This table covers Fermi velocity and formation energy for 8 crystals of space group P3m1. The numbers come from calculations. They were run in VASP with PBEsol. One column is not computed: the mean atomic mass. It is taken from the formula.

| crystal | mean Fermi velocity (×10⁵ m/s) | formation energy (eV/atom) | mean atomic mass (u) |
|---|---|---|---|
| WMoSiC | 4.5 | -0.1129 | 80.0 |
| NbVBC | 5.3 | -0.5674 | 41.7 |
| NbRuMo | 3.8 | 0.0506 | 96.6 |
| InAuTe2 | 3.3 | -0.1304 | 141.7 |
| SiSn2C | 3.9 | 0.5013 | 69.4 |
| NiCuSbAs | 6.8 | -0.1569 | 79.7 |
| LiVSO | 2.5 | -1.5997 | 26.5 |
| InCuO2 | 2.0 | -0.9115 | 52.6 |

Compare the mean atomic mass with the formation energy. Crystals with a higher mean atomic mass mostly have a higher formation energy too. This is a tendency, not a rule. InAuTe2 and SiSn2C break this trend. InAuTe2 has the higher mean atomic mass of the two, 141.7 u against 69.4 u. Yet its formation energy is lower: -0.1304 eV/atom against 0.5013 eV/atom. SiSn2C has the highest formation energy in the table, at 0.5013 eV/atom. LiVSO has the lowest, at -1.5997 eV/atom.